Calculated net spin moments per atom of crystals of three elements

In the table below are the net spin moments per atom of 16 crystals of three elements. These values were not taken from elsewhere but calculated by us with r2SCAN in the unnamed code. We took the crystal structures as relaxed earlier with PBEsol. The column for mean atomic mass is derived from the formulas alone and required no calculation.

| crystal | net moment per atom (μB) | mean atomic mass (u) |
|---|---|---|
| Fe5CoNi2 (Cmm2) | 2.06 | 56.9 |
| Fe3Ni8Pt (C2/m) | 1.31 | 69.3 |
| TaCo3Cu2 (Cm) | 0.63 | 80.8 |
| V6O7F5 (C2) | 0.61 | 28.5 |
| TiCoO3 (R-3) | 0.60 | 31.0 |
| LaTiPb4 (P6/mmm) | 0.39 | 169.3 |
| NbVO4 (P2_1) | 0.33 | 34.6 |
| NiP2O6 (P-1) | 0.22 | 24.1 |
| Ti3CrN4 (C2/m) | 0.17 | 31.5 |
| BaCuF4 (Cmc2_1) | 0.17 | 46.1 |
| Mn2CrSe3 (C2/m) | 0.17 | 66.5 |
| TiMo3C4 (P-6m2) | 0.13 | 48.0 |
| CuPbF6 (P-1) | 0.12 | 48.1 |
| CrIr3Si4 (R3) | 0.12 | 92.6 |
| MnSiN2 (Pna2_1) | 0.00 | 27.8 |
| Nd2NiO4 (Fmmm) | 0.00 | 58.7 |

The mean atomic mass and the net spin moment per atom do not appear to be connected in any clear way for these crystals. For the rest of the table the mean net spin moment per atom is 0.29 μB, whereas for the 3 crystals that contain cobalt it is 1.10 μB.